## Table of elastic constant C12, volume per atom and elastic constant C44 for crystals that contain indium

This table gives elastic constant C12, volume per atom and elastic constant C44 for 11 crystals that contain indium. None of these values are measured. They come from MACE-MPA-0 calculations carried out in MACE.

```
crystal,structure,C12 (GPa),volume per atom (Å³),C44 (GPa)
GaInS2,R3m,70.8,22.64,8
AlIn2Bi3,P3m1,26.4,37.25,10
Ga3In4As5P2,R3m,38.7,26.41,22
Li4In2CoCu,R3m,27.5,15.57,25
HfIn2CdO6,P-6m2,200.7,14.49,30
In2Pt,antifluorite,67.6,22.65,33
Mg2InPd,F-43m,68.6,18.56,49
Th2InH4,I4/mcm,62.7,14.19,55
Ti2InFe4As,R-3m,116.0,13.08,68
Y3In2N5,R-3m,95.0,14.07,69
Sc2InN3,I4/mmm,62.3,12.02,131
```

Crystals with a larger volume per atom mostly have a lower elastic constant C44, though this is a tendency and not a strict rule. Compare Ga3In4As5P2 with GaInS2. Although Ga3In4As5P2 has the larger volume per atom (26.41 Å³ versus 22.64 Å³), its elastic constant C44 of 22 GPa is higher than the 8 GPa of GaInS2. In2Pt and Li4In2CoCu do not follow the tendency either. Although the volume per atom of In2Pt is larger (22.65 Å³ versus 15.57 Å³), In2Pt has an elastic constant C44 that is higher than that of Li4In2CoCu, 33 GPa versus 25 GPa. Sc2InN3 has the highest elastic constant C44 in the table (131 GPa), and GaInS2 the lowest (8 GPa).

Keep in mind that these calculations say nothing about whether each crystal can be made. Some of them are known only from calculations.